### Change in volume per atom and distance to the site's neighbours for a set of point defects in crystals that contain zirconium

The data set covers 9 point defects in crystals that contain zirconium. For each of them the table gives the change in volume per atom and distance to the site's neighbours, calculated with PBEsol in Quantum ESPRESSO 7.5.

<table>
<tr><th>crystal</th><th>crystal structure</th><th>defect</th><th>change in volume (%)</th><th>mean distance to neighbours (Å)</th></tr>
<tr><td>ZrMo2</td><td>cubic Laves</td><td>6.25% W</td><td>0.0</td><td>2.67</td></tr>
<tr><td>ZrSiO4</td><td>I4_1/a</td><td>Hf-doped, cell of 24 atoms</td><td>−0.3</td><td>2.19</td></tr>
<tr><td>Zr2TiN3</td><td>Immm</td><td>6.67% O</td><td>0.2</td><td>2.31</td></tr>
<tr><td>Zr3Hf2NbN6</td><td>P2/m</td><td>S-doped, cell of 24 atoms</td><td>3.9</td><td>2.46</td></tr>
<tr><td>ZrO2</td><td>P4_2/nmc</td><td>25% P</td><td>34.8</td><td>2.64</td></tr>
<tr><td>ZrN</td><td>rock salt</td><td>12.5% B</td><td>2.4</td><td>2.31</td></tr>
<tr><td>ZrV2</td><td>cubic Laves</td><td>12.5% Ti</td><td>−1.1</td><td>2.98</td></tr>
<tr><td>ZrTiSi4</td><td>F222</td><td>25% As</td><td>2.5</td><td>2.91</td></tr>
<tr><td>Zr3Hf</td><td>P6_3/mmc</td><td>8.33% Na</td><td>0.3</td><td>3.17</td></tr>
</table>

Knowing the distance to the site's neighbours of a crystal in this table tells little about its change in volume per atom. The change in volume per atom ranges from −1.1 % for ZrV2 with 12.5% Ti up to 34.8 % for ZrO2 with 25% P.